### Density and volume per atom of crystals of two elements

Calculations with PBE, run in SIESTA, provide the density and volume per atom of the 8 crystals of two elements in the table below.

| crystal | structure | density (g/cm³) | volume per atom (Å³) |
|---|---|---|---|
| ZnPd | R-3m | 9.6 | 14.785 |
| Ni2Pt | P-3m1 | 13.5 | 12.845 |
| AlAg | I4_1/amd | 6.5 | 17.118 |
| Nb6C5 | C2/m | 7.6 | 12.334 |
| NiCu2 | I4/mmm | 8.9 | 11.509 |
| Si5Sn3 | P3m1 | 3.9 | 26.292 |
| TiSe | CsCl type | 6.3 | 16.706 |
| BaSn5 | P6/mmm | 6.1 | 33.330 |

The volume per atom ranges from 11.509 Å³ for NiCu2 to 33.330 Å³ for BaSn5. As a rule, the volume per atom is smaller where the density is higher.

Compare ZnPd with Nb6C5: the density is 9.6 g/cm³ for ZnPd and 7.6 g/cm³ for Nb6C5, while the volume per atom is 14.785 Å³ and 12.334 Å³. So the crystal with the higher density here has the larger volume per atom. The atoms of ZnPd are heavier on average than those of Nb6C5, 86 u against 56 u. This outweighs the larger volume per atom of ZnPd and makes it the denser crystal.